Computed density, effective electron mass and mean nearest-neighbour distance for crystals of space group Cm that contain oxygen

Calculations with VASP 6.6.1 at the PBE level yielded the density, effective electron mass and mean nearest-neighbour distance reported below for 13 crystals of space group Cm that contain oxygen. The mean atomic mass is not a calculated result but follows directly from the chemical formula.

```
crystal	mean atomic mass (u)	density (g/cm³)	electron mass (mₑ)	mean nearest-neighbour distance (Å)
GaIn3O6	51.0	6.4	0.2	2.0329
Mg2In2CdSiO8	39.1	5.2	0.3	1.9488
BaSrIn2O5	59.4	5.8	0.3	2.2139
Mg2ScGa3O8	30.8	4.5	0.3	1.9696
HfSnSO3	62.9	7.0	0.3	2.1351
MgZn4SnO6	41.7	5.2	0.4	2.0045
AlBi3O6	75.0	8.3	0.8	2.0807
ZnSn2O3	58.5	5.7	0.8	2.1404
BaSrTi2O6	41.7	5.4	1.2	2.0502
LaTa2AlO8	54.6	6.1	1.2	1.9282
WMoPb4O10	79.3	7.0	1.2	1.9977
Zr2Si2SO7	31.9	4.2	1.9	1.7606
La3LuO6	68.8	7.2	2.4	2.3011
```

Among the crystals in the table, AlBi3O6 has the highest density (8.3 g/cm³), whereas Zr2Si2SO7 has the lowest (4.2 g/cm³). A higher density is mostly found in crystals whose mean atomic mass is also higher. Not all pairs follow the trend. For BaSrIn2O5, the mean atomic mass is higher than for GaIn3O6 (59.4 u against 51.0 u), while the density of BaSrIn2O5 (5.8 g/cm³) is lower than that of GaIn3O6 (6.4 g/cm³). Although its atoms are heavier, BaSrIn2O5 is the less dense of the two because they take up more room, with a volume per atom of 16.986 Å³ against 13.273 Å³ for GaIn3O6. For the 3 crystals that contain magnesium, the mean density amounts to 5.0 g/cm³, whereas the other crystals have a mean of 6.3 g/cm³.

It is usual for PBE to give slightly larger volumes than measured, and therefore slightly lower densities.